Below are the maximum shift of a host atom, outward shift of the neighbours and defect formation energy of 13 point defects in crystals that contain oxygen. All values were calculated with MACE-MPA-0, using MACE.

```json
[
  {"crystal": "Na2SiO3", "crystal structure": "Cmc2_1", "defect": "O vacancy (4-fold site), cell of 35 atoms", "max. shift of a host atom (Å)": 0.4, "mean outward shift of neighbours (Å)": -0.3, "defect formation energy (eV)": 6.319},
  {"crystal": "TiO2", "crystal structure": "P3_121", "defect": "Ti vacancy, cell of 26 atoms", "max. shift of a host atom (Å)": 1.3, "mean outward shift of neighbours (Å)": -0.2, "defect formation energy (eV)": 4.061},
  {"crystal": "MgZnO2", "crystal structure": "R-3m", "defect": "O vacancy, cell of 27 atoms", "max. shift of a host atom (Å)": 0.3, "mean outward shift of neighbours (Å)": -0.1, "defect formation energy (eV)": 5.722},
  {"crystal": "NaLiNb2O6", "crystal structure": "R3", "defect": "Li-on-Na antisite, cell of 40 atoms", "max. shift of a host atom (Å)": 0.1, "mean outward shift of neighbours (Å)": -0.1, "defect formation energy (eV)": -0.226},
  {"crystal": "Mg2ZnO3", "crystal structure": "C2/m", "defect": "O vacancy (next to 3 Mg and 3 Zn), −1% biaxial strain in the (11-20) plane, cell of 23 atoms", "max. shift of a host atom (Å)": 0.2, "mean outward shift of neighbours (Å)": -0.1, "defect formation energy (eV)": 5.625},
  {"crystal": "SrCaCu2O4", "crystal structure": "P4/mmm", "defect": "O vacancy, cell of 31 atoms", "max. shift of a host atom (Å)": 0.2, "mean outward shift of neighbours (Å)": 0.0, "defect formation energy (eV)": 2.393},
  {"crystal": "ZrHf3O8", "crystal structure": "I-42m", "defect": "Zr-on-Hf antisite (site 2 of 2), cell of 24 atoms", "max. shift of a host atom (Å)": 0.0, "mean outward shift of neighbours (Å)": 0.0, "defect formation energy (eV)": 0.598},
  {"crystal": "LaGdO3", "crystal structure": "P3m1", "defect": "La-on-Gd antisite, +1% biaxial strain in the (0001) plane, cell of 30 atoms", "max. shift of a host atom (Å)": 0.1, "mean outward shift of neighbours (Å)": 0.1, "defect formation energy (eV)": -0.136},
  {"crystal": "Sr2HfRuO6", "crystal structure": "I4/m", "defect": "Sr vacancy, cell of 29 atoms", "max. shift of a host atom (Å)": 0.3, "mean outward shift of neighbours (Å)": 0.1, "defect formation energy (eV)": 5.483},
  {"crystal": "IrO2", "crystal structure": "rutile", "defect": "Ir vacancy, cell of 23 atoms", "max. shift of a host atom (Å)": 0.1, "mean outward shift of neighbours (Å)": 0.1, "defect formation energy (eV)": -0.012},
  {"crystal": "MgH2SeO5", "crystal structure": "C2/c", "defect": "Se-on-Mg antisite, cell of 36 atoms", "max. shift of a host atom (Å)": 0.5, "mean outward shift of neighbours (Å)": 0.2, "defect formation energy (eV)": 7.628},
  {"crystal": "BaZrO3", "crystal structure": "Cmmm", "defect": "Ba-on-Zr antisite, +0.8% biaxial strain in the (110) plane, cell of 30 atoms", "max. shift of a host atom (Å)": 1.4, "mean outward shift of neighbours (Å)": 0.2, "defect formation energy (eV)": 9.171},
  {"crystal": "HfO2", "crystal structure": "P4_2/nmc", "defect": "Hf vacancy, +1% biaxial strain in the (001) plane, cell of 23 atoms", "max. shift of a host atom (Å)": 0.4, "mean outward shift of neighbours (Å)": 0.4, "defect formation energy (eV)": 15.992}
]
```

The defect formation energy and the maximum shift of a host atom tend to rise together. The O vacancy in MgZnO2 and the Ti vacancy in TiO2 run against this tendency. The O vacancy in MgZnO2 has the higher defect formation energy, 5.722 eV against 4.061 eV, but its maximum shift of a host atom, 0.3 Å, is smaller than the 1.3 Å of the Ti vacancy in TiO2. The largest maximum shift of a host atom belongs to the Ba-on-Zr antisite in BaZrO3 (1.4 Å), the smallest maximum shift of a host atom to the Zr-on-Hf antisite in ZrHf3O8 (0.0 Å).